**Crystals of space group F-43m: minimum direct gaps**

We report here the minimum direct gaps of 9 crystals of space group F-43m, as calculated at the r2SCAN level in VASP 6.6.1. Prior to these calculations, all structures were relaxed with PBE. The column for mean atomic mass requires no calculation, since it is fixed by the formula of each crystal.

```
crystal     mean atomic mass (u)  minimum direct gap (eV)
GeCO4                       24.8                     3.79
SrCaZrTiO6                  36.3                     2.87
K2ZrZnO4                    37.3                     2.66
BaCaYSbO6                   48.4                     4.18
BaCaYBiO6                   57.1                     2.66
GeSnO4                      42.6                     2.51
LiGaIr4O8                   69.5                     0.72
RbIO4                       46.1                     2.96
BaCaYAsO6                   43.7                     4.07
```

BaCaYSbO6 shows the largest minimum direct gap (4.18 eV) and LiGaIr4O8 the smallest (0.72 eV). For the crystals in the table, the mean atomic mass and the minimum direct gap appear to be unrelated. The 3 crystals that contain yttrium have a mean minimum direct gap of 3.64 eV, compared with 2.58 eV for the remainder. In the series BaCaYAsO6 4.07 eV, BaCaYSbO6 4.18 eV, BaCaYBiO6 2.66 eV, in which a single element is replaced by the next one down its group, the minimum direct gap does not change monotonically.